The following 8 crystals of space group Pm-3m were calculated with PBE in VASP 6.6.1. The table gives their density, elastic constant C11 and bulk modulus.

```json
[
  {"crystal": "Nb3MoN4", "density (g/cm³)": 8.4, "C11 (GPa)": 636, "bulk modulus (GPa)": 314.1},
  {"crystal": "Ni3HgC", "density (g/cm³)": 11.0, "C11 (GPa)": 299, "bulk modulus (GPa)": 189.2},
  {"crystal": "Ni3PbC", "density (g/cm³)": 10.6, "C11 (GPa)": 248, "bulk modulus (GPa)": 161.4},
  {"crystal": "ScSn3N4", "density (g/cm³)": 6.8, "C11 (GPa)": 226, "bulk modulus (GPa)": 145.2},
  {"crystal": "Sc3InB", "density (g/cm³)": 4.2, "C11 (GPa)": 161, "bulk modulus (GPa)": 78.0},
  {"crystal": "La3InN", "density (g/cm³)": 6.7, "C11 (GPa)": 127, "bulk modulus (GPa)": 66.1},
  {"crystal": "Ba4TeSe3", "density (g/cm³)": 4.9, "C11 (GPa)": 76, "bulk modulus (GPa)": 33.7},
  {"crystal": "Na3SI", "density (g/cm³)": 2.5, "C11 (GPa)": 43, "bulk modulus (GPa)": 18.8}
]
```

Across the table, Nb3MoN4 is at the top end of the bulk modulus range with 314.1 GPa, and Na3SI is at the bottom end with 18.8 GPa. The ranking by bulk modulus matches the ranking by elastic constant C11 for every crystal in the table.